The maximum shift of a host atom and maximum gap near the Fermi level were calculated for 10 point defects in crystals that contain selenium. The method is r2SCAN. The program is VASP 6.6.1.

<table>
<tr><th>crystal</th><th>crystal structure</th><th>defect</th><th>max. shift of a host atom (Å)</th><th>max. gap near the Fermi level (eV)</th></tr>
<tr><td>MgSc2Se4</td><td>spinel</td><td>Se interstitial, cell of 29 atoms</td><td>1.24</td><td>1.23</td></tr>
<tr><td>Cd4HgTe3Se2</td><td>Imm2</td><td>Se vacancy (site 2 of 2), cell of 29 atoms</td><td>0.84</td><td>1.04</td></tr>
<tr><td>TaCu3Se4</td><td>P-43m</td><td>Se vacancy, cell of 31 atoms</td><td>0.40</td><td>1.52</td></tr>
<tr><td>Cs2Se</td><td>Pnma</td><td>Cs vacancy (3-fold site), cell of 23 atoms</td><td>0.37</td><td>2.47</td></tr>
<tr><td>MgHgTeSe</td><td>R3m</td><td>Mg vacancy, cell of 27 atoms</td><td>0.35</td><td>0.94</td></tr>
<tr><td>Be3CdSeS3</td><td>P3m1</td><td>Be interstitial, cell of 33 atoms</td><td>0.29</td><td>1.36</td></tr>
<tr><td>SnPb4Se3S2</td><td>R-3m</td><td>Pb vacancy (site 2 of 2), cell of 29 atoms</td><td>0.29</td><td>0.59</td></tr>
<tr><td>InCuGeSe4</td><td>I-4</td><td>Cu-on-In antisite, cell of 35 atoms</td><td>0.23</td><td>1.05</td></tr>
<tr><td>ZnCd3SeS3</td><td>R3m</td><td>Cd-on-Zn antisite, cell of 32 atoms</td><td>0.18</td><td>1.52</td></tr>
<tr><td>Zn2SeS</td><td>P-4m2</td><td>S-on-Se antisite, cell of 32 atoms</td><td>0.09</td><td>2.19</td></tr>
</table>

The maximum gap near the Fermi level is largest for the Cs vacancy in Cs2Se (2.47 eV) and smallest for the Pb vacancy in SnPb4Se3S2 (0.59 eV). No clear tendency connects the maximum gap near the Fermi level with the maximum shift of a host atom in these crystals. The Se vacancy in Cd4HgTe3Se2 and the Cu-on-In antisite in InCuGeSe4 are close in maximum gap near the Fermi level (1.04 eV and 1.05 eV). They are far apart in maximum shift of a host atom (0.84 Å and 0.23 Å).